**Band gap, mean nearest-neighbour distance and maximum zone-centre phonon frequency without LO shift across a set of crystals that contain cadmium**

Calculated values of band gap, mean nearest-neighbour distance and maximum zone-centre phonon frequency without LO shift for 14 crystals that contain cadmium are collected in the table. The calculations used HSE06 in the unnamed code.

| crystal | band gap (eV) | mean nearest-neighbour distance (Å) | max. phonon at Γ, no LO shift (cm⁻¹) |
|---|---|---|---|
| CdTe (zinc blende) | 1.50 | 2.84 | 136 |
| CdGeSe2 (P4/mmm) | 0.00 | 2.82 | 154 |
| CdSnS2 (P4/mmm) | 0.00 | 2.81 | 181 |
| Cd2Si (antifluorite) | 0.00 | 2.79 | 177 |
| Y3CdN (Pm-3m) | 0.00 | 2.61 | 343 |
| CdCu2SiTe4 (Aem2) | 0.00 | 2.57 | 365 |
| AlCd2AuSe4 (I-42m) | 1.20 | 2.50 | 344 |
| Cd2Ge2AsP3 (C2) | 1.35 | 2.41 | 385 |
| CdO (rock salt) | 0.90 | 2.35 | 249 |
| CdAgAuSiS4 (I-4) | 1.65 | 2.29 | 504 |
| CdCu2SiS4 (Pmn2_1) | 2.34 | 2.23 | 531 |
| La2CdSiO6 (R-3) | 5.51 | 1.96 | 740 |
| In2CdSiO6 (R-3) | 2.87 | 1.91 | 746 |
| CdO2 (Pa-3) | 3.06 | 1.74 | 950 |

A tendency is clear: where the maximum zone-centre phonon frequency without LO shift is higher, the mean nearest-neighbour distance is mostly smaller. CdCu2SiTe4 runs against this: its maximum zone-centre phonon frequency without LO shift is higher than that of CdO (365 cm⁻¹ against 249 cm⁻¹), yet its mean nearest-neighbour distance, 2.57 Å, is larger than the 2.35 Å of CdO. With 950 cm⁻¹, CdO2 has the highest maximum zone-centre phonon frequency without LO shift in the table, while CdTe has the lowest, 136 cm⁻¹. For the 4 crystals that contain oxygen, the mean maximum zone-centre phonon frequency without LO shift comes to 671 cm⁻¹. The other crystals give a mean of 312 cm⁻¹. Caution: some of these crystals exist only on paper, and calculations like these cannot tell whether all of them can be made.